Calculations with VASP at the optB88-vdW level have now been completed for 9 crystals that contain oxygen, and the table gives their Poisson's ratio, density, longitudinal speed of sound and Debye temperature.

| crystal | Poisson's ratio | density (g/cm³) | longitudinal speed of sound (km/s) | elastic Debye temperature (K) |
|---|---|---|---|---|
| Li2O (antifluorite) | 0.166 | 2.0 | 9.4 | 962.95 |
| CaTiO3 (cubic perovskite) | 0.253 | 3.9 | 9.2 | 772.42 |
| SrCaTi2O6 (Fm-3m) | 0.244 | 4.5 | 8.6 | 725.27 |
| SrTiO3 (cubic perovskite) | 0.236 | 5.0 | 8.1 | 686.37 |
| GeO2 (rutile) | 0.269 | 5.9 | 8.0 | 698.08 |
| BaZrO3 (cubic perovskite) | 0.243 | 6.1 | 6.9 | 534.57 |
| SnO2 (rutile) | 0.301 | 6.7 | 6.7 | 511.91 |
| Sr3PbO (Pm-3m) | 0.182 | 5.9 | 4.0 | 273.63 |
| Ba3PbO (Pm-3m) | 0.219 | 6.3 | 3.4 | 211.52 |

Among these crystals, SnO2 has the highest density (6.7 g/cm³) and Li2O the lowest (2.0 g/cm³). Where the density is higher, the longitudinal speed of sound is usually lower. Against this trend, BaZrO3 has a higher density than Sr3PbO (6.1 g/cm³ and 5.9 g/cm³), but its longitudinal speed of sound of 6.9 km/s is higher than the 4.0 km/s of Sr3PbO.